For 14 crystals that contain iron, we calculated the maximum atomic spin moments. The calculations used revPBE and were carried out in SIESTA 5.4.2. Before these calculations, the structures had already been relaxed with PBEsol. The mean atomic mass needs no simulation. Each formula determines it.

\begin{tabular}{lrrr}
\hline
crystal & structure & max. spin moment of an atom (μB) & mean atomic mass (u) \\
\hline
Al3FeCo2Ni2 & I4mm & 2.9 & 46.51 \\
FeWMoB2 & Cmmm & 1.7 & 71.45 \\
FeCoNi & I4mm & 2.6 & 57.82 \\
BiFeO3 & C2/m & 3.3 & 62.56 \\
FeCu3 & P4/mmm & 2.8 & 61.62 \\
Fe4CoNi3 & P4mm & 2.5 & 57.30 \\
Fe2CoNi & P4/mmm & 2.8 & 57.33 \\
Ba2TaFeO6 & P4/mmm & 3.5 & 60.74 \\
Fe3Co4Ni & Amm2 & 2.5 & 57.74 \\
FeIrTeC & Pmn2\_1 & 1.8 & 96.92 \\
Be2Fe & P6\_3/mmc & 1.9 & 24.62 \\
AlFe3Co2Ni2 & I4mm & 2.9 & 53.72 \\
Ba2MnFeO6 & P4/mmm & 3.0 & 48.14 \\
AlFeCoNi & I4/mmm & 2.8 & 50.11 \\
\hline
\end{tabular}

The maximum atomic spin moment is largest for Ba2TaFeO6 (3.5 μB) and smallest for FeWMoB2 (1.7 μB). For this set of crystals, the mean atomic mass does not track the maximum atomic spin moment. Split the table in two. The 3 crystals that contain oxygen average 3.3 μB in maximum atomic spin moment, and the remaining ones average 2.5 μB.

These results say nothing about whether each crystal can be made. Some of them are purely theoretical.